The table below lists the effective hole mass and band gap of 9 crystals of space group R3m, all calculated at the LDA (VWN) level with FLEUR. The calculations start from structures that had been relaxed with PBE+D3(BJ). Measured band gaps are generally larger than those given by LDA (VWN).

```
crystal    hole mass (mₑ)  band gap (eV)
GaInS2              0.250          0.701
MoSe2               0.893          0.699
MoS2                0.675          0.681
InSbSe3             0.347          0.311
Sb2Te2S             0.228          0.441
WS2                 0.620          0.826
Mo2TeSe2S           0.896          0.301
CdSnS2              0.403          0.564
MoTeSe              1.069          0.540
```

Of the crystals in the table, WS2 has the largest band gap, at 0.826 eV, and Mo2TeSe2S the smallest, at 0.301 eV. No evident connection between the effective hole mass and the band gap emerges from these values. Averaged over the 3 crystals that contain tellurium, the band gap is 0.427 eV, compared with 0.630 eV for the others.